Computed density, volume per atom and density of states near the Fermi level of selected crystals that contain silicon

The table below gives the density, volume per atom and density of states near the Fermi level of 10 crystals that contain silicon, calculated with r2SCAN in VASP 6.6.1. The mean atomic mass is not a result of the calculations. It follows directly from the formula.

```
crystal	structure	density (g/cm³)	mean atomic mass (u)	volume per atom (Å³)	DOS within 0.2 eV of the Fermi level (states/eV per atom)
Co4SiGe	P-6m2	8.653	56.07	10.76	0.818
CoRuSi2	P4/mmm	7.853	54.04	11.43	0.420
CrSi	P2_13	5.622	40.04	11.83	0.967
Ru4SiC3	R3	8.176	58.55	11.89	0.489
CdFe6Si	R-3m	7.832	59.45	12.60	0.600
W2MoSi6	I4/mmm	8.694	70.24	13.42	0.072
ZrTiCo2Si4	Pm	5.710	46.16	13.42	0.483
Hf5AlSiC3	R3m	10.691	98.36	15.28	0.304
LaCu2Si2	I4/mmm	6.286	64.43	17.02	0.270
Hf3Pt4Si	Pm	15.694	167.98	17.77	0.456
```

As a rule, the mean atomic mass is higher where the volume per atom is larger, though the trend is not strict. For ZrTiCo2Si4 and Ru4SiC3, the relation is reversed. The volume per atom of ZrTiCo2Si4 is larger (13.42 Å³ against 11.89 Å³), but its mean atomic mass is lower (46.16 u against 58.55 u). The volume per atom is largest for Hf3Pt4Si and smallest for Co4SiGe, with values of 17.77 Å³ and 10.76 Å³. Of the crystals listed, 3 contain cobalt. Their mean volume per atom is 11.87 Å³, compared with 14.26 Å³ for the others.